## Computed transverse speed of sound, maximum zone-centre phonon frequency without LO shift and elastic constant C11 for a set of crystals that contain yttrium

In this example, 12 crystals that contain yttrium are compared. Their transverse speed of sound, maximum zone-centre phonon frequency without LO shift and elastic constant C11 were calculated with PET-OMAD-S, using UPET.

```
crystal,transverse speed of sound (km/s),"max. phonon at Γ, no LO shift (cm⁻¹)",C11 (GPa)
YSc5N6 (P-3m1),5.8,649,400.4
YHfN2 (R-3m),3.9,558,397.3
YSc2Ga2N5 (R3m),3.7,666,362.0
Y2Sc2InN5 (R3m),4.3,604,340.9
Y2Al2GaN5 (R3m),3.2,782,227.5
YP (rock salt),3.6,247,220.3
NaYO2 (R-3m),3.3,464,219.5
YRu2Ge2 (I4/mmm),2.6,293,212.0
Y3GaN4 (P-4m2),2.4,600,183.2
YSb (rock salt),2.4,161,159.7
YAl2 (cubic Laves),3.7,384,156.0
YNb (WC type),1.4,157,96.6
```

The highest elastic constant C11 in the table is found for YSc5N6 (400.4 GPa), and the lowest elastic constant C11 for YNb (96.6 GPa). When the crystals are compared in pairs, the one with the higher elastic constant C11 usually also has the higher transverse speed of sound. An exception to this tendency is formed by Y2Al2GaN5 and YAl2. The elastic constant C11 of Y2Al2GaN5 is higher (227.5 GPa against 156.0 GPa), yet its transverse speed of sound (3.2 km/s) is lower than that of YAl2 (3.7 km/s). YSc5N6 and YHfN2 have nearly the same elastic constant C11, 400.4 GPa and 397.3 GPa, but clearly different values of transverse speed of sound: 5.8 km/s for YSc5N6 and 3.9 km/s for YHfN2. If only the 3 crystals that contain scandium are considered, a mean elastic constant C11 of 367.8 GPa is obtained, compared with 208.0 GPa for the remaining crystals.